# The lattice parameter c, lattice parameter b and density of states near the Fermi level of crystals of space group Pmn2_1 that contain platinum from calculations

For 7 crystals of space group Pmn2_1 that contain platinum, we compute the lattice parameter c, lattice parameter b and density of states near the Fermi level with PBE, using CP2K 2026.2, and collect the results in the table below.

```
crystal    c (Å)  b (Å)  DOS within 0.2 eV of the Fermi level (states/eV per atom)
Al2NiPt   5.2048   5.22                                                      0.355
CoPtSiGe  6.0627   5.39                                                      0.236
PtIrSi2   6.0737   5.47                                                      0.135
PtIrSiGe  6.1703   5.56                                                      0.148
Pt2SiGe   6.0535   5.81                                                      0.246
PdPtGe2   6.2552   5.82                                                      0.284
GaPt2Sb   6.2912   6.14                                                      0.286
```

GaPt2Sb has the largest lattice parameter b in the table (6.14 Å), and Al2NiPt has the smallest lattice parameter b (5.22 Å). The lattice parameter b and the lattice parameter c mostly rise together: a larger lattice parameter b usually comes with a larger lattice parameter c. Compared with PtIrSi2, Pt2SiGe goes against the trend. It has a larger lattice parameter b, 5.81 Å instead of 5.47 Å, and still its lattice parameter c of 6.0535 Å is smaller than the 6.0737 Å of PtIrSi2.